Calculations with PET-OMAD-S in UPET gave the density and mean nearest-neighbour distance of 10 crystals that contain niobium. The table shows the results. The mean atomic mass is not a calculated result. It follows from the formula.

| crystal | structure | density (g/cm³) | mean atomic mass (u) | mean nearest-neighbour distance (Å) |
|---|---|---|---|---|
| ZrNb2V3N6 | P3m1 | 7.404 | 42.8 | 2.11 |
| Nb2CN | Amm2 | 8.129 | 53.0 | 2.16 |
| Sr2NbBiO6 | P4/mmm | 6.359 | 57.3 | 2.21 |
| Nb6BC3 | Amm2 | 8.445 | 60.4 | 2.25 |
| ZrNb2IrSi4 | Pm | 7.952 | 72.7 | 2.51 |
| TaNbN2 | Pc | 11.744 | 75.5 | 2.20 |
| Hf2TaNbC4 | P4mm | 12.193 | 84.9 | 2.23 |
| NbMo | Cmm2 | 9.592 | 94.4 | 2.73 |
| Nb3Sn | Pm-3n | 9.078 | 99.4 | 2.71 |
| NbAg3 | Fm-3m | 10.290 | 104.1 | 2.79 |

The mean nearest-neighbour distance ranges from 2.11 Å for ZrNb2V3N6 to 2.79 Å for NbAg3. Crystals with a higher mean atomic mass mostly have a larger mean nearest-neighbour distance as well. TaNbN2 and Nb6BC3 go against this trend. TaNbN2 has the higher mean atomic mass of the two, 75.5 u against 60.4 u. Yet its mean nearest-neighbour distance is smaller: 2.20 Å against 2.25 Å.